For 16 hydrogen interstitials in crystals that contain oxygen, the maximum shift of a host atom and defect formation energy were computed with PET-OMat-S using UPET 0.3.1, and the results are collected in the following table.

| crystal | crystal structure | defect | max. shift of a host atom (Å) | defect formation energy (eV) |
|---|---|---|---|---|
| Ta2O5 | C2/c | H interstitial, cell of 29 atoms | 0.25 | −0.064 |
| Li2TaNbO6 | R3 | H interstitial, cell of 41 atoms | 0.22 | 0.142 |
| SnO2 | P4_2/mnm | H interstitial, cell of 25 atoms | 0.29 | 0.235 |
| Mg2TiSnO6 | R3 | H interstitial, cell of 41 atoms | 0.21 | 0.481 |
| Mg4NbAlO8 | I-4 | H interstitial, cell of 29 atoms | 0.33 | 0.488 |
| Zn4SiSnO8 | I-4 | H interstitial, cell of 29 atoms | 0.24 | 0.490 |
| InCuO2 | P6_3/mmc | H interstitial, cell of 33 atoms | 0.23 | 0.581 |
| Ga2O3 | C2/m | H interstitial, cell of 31 atoms | 0.19 | 0.703 |
| BaSrTi2O6 | P4mm | H interstitial, cell of 31 atoms | 0.25 | 0.770 |
| TiZn2O4 | P4_322 | H interstitial, cell of 29 atoms | 0.29 | 0.786 |
| AlBiO3 | R3c | H interstitial, cell of 41 atoms | 0.22 | 1.085 |
| YTaO4 | P2_1 | H interstitial, cell of 25 atoms | 0.18 | 1.095 |
| ScAl2GaO6 | R3 | H interstitial, cell of 41 atoms | 0.21 | 1.447 |
| ZrSeO | P4/nmm | H interstitial, cell of 25 atoms | 0.07 | 1.915 |
| SiO2 | C2 | H interstitial, cell of 25 atoms | 0.04 | 2.305 |
| HfSiO4 | I4_1/a | H interstitial, cell of 25 atoms | 0.13 | 2.537 |

The maximum shifts of a host atom range from 0.04 Å for the H interstitial in SiO2 to 0.33 Å for the H interstitial in Mg4NbAlO8. In general, the maximum shift of a host atom is smaller where the defect formation energy is higher. This does not hold for the H interstitial in TiZn2O4 compared with the H interstitial in Li2TaNbO6. With a higher defect formation energy, 0.786 eV versus 0.142 eV, the H interstitial in TiZn2O4 nonetheless has a larger maximum shift of a host atom, 0.29 Å versus 0.22 Å. Similarly, the results for the H interstitial in BaSrTi2O6 and the H interstitial in Mg2TiSnO6 do not fit the tendency. With 0.770 eV and 0.481 eV, respectively, the defect formation energy is higher for the H interstitial in BaSrTi2O6, but the maximum shift of a host atom of the H interstitial in BaSrTi2O6, 0.25 Å, is larger than that of the H interstitial in Mg2TiSnO6, 0.21 Å. A comparison of the H interstitial in Mg2TiSnO6 and the H interstitial in Mg4NbAlO8 shows that a similar defect formation energy (0.481 eV, 0.488 eV) does not imply a similar maximum shift of a host atom (0.21 Å, 0.33 Å). For the subset of 3 crystals that contain silicon, the average maximum shift of a host atom amounts to 0.14 Å, whereas the other crystals average 0.23 Å. Only neutral defects are treated, and atoms added or removed are exchanged with the pure elements.